### Calculated values of substitution energy and density of states near the Fermi level across point defects in crystals that contain silver

Using PBEsol as implemented in GPAW 26.7.0, we computed the substitution energy and density of states near the Fermi level of 7 point defects in crystals that contain silver. The table below summarizes these values.

| crystal | crystal structure | defect | substitution energy (eV) | DOS within 0.4 eV of the Fermi level (states/eV per atom) |
|---|---|---|---|---|
| TiAlCoAg | P4mm | Hf-doped, −3.6% biaxial strain in the (001) plane, cell of 32 atoms | 0.212 | 0.74 |
| Li3Mg3Ag2 | Amm2 | Cd-doped, cell of 32 atoms | −0.187 | 0.36 |
| InAgSe2 | R-3m | Pb-doped, cell of 28 atoms | 0.103 | 0.35 |
| CaGaAgSb2 | P3m1 | In-doped, cell of 30 atoms | 2.077 | 0.30 |
| AgAu | R-3m | Cu-doped, cell of 32 atoms | 0.275 | 0.29 |
| Ag3Sb | Pmm2 | Cd-doped, cell of 32 atoms | −0.053 | 0.27 |
| MgAgSb | I-4m2 | Te-doped, +1.2% biaxial strain in the (001) plane, cell of 24 atoms | 0.142 | 0.18 |

Of all the entries, Hf-doped TiAlCoAg reaches the highest density of states near the Fermi level, 0.74 states/eV per atom, whereas Te-doped MgAgSb shows the lowest, 0.18 states/eV per atom. Across these crystals, knowing the substitution energy says little about the density of states near the Fermi level. All defects considered are neutral, with energies given for atoms exchanged with the pure elements.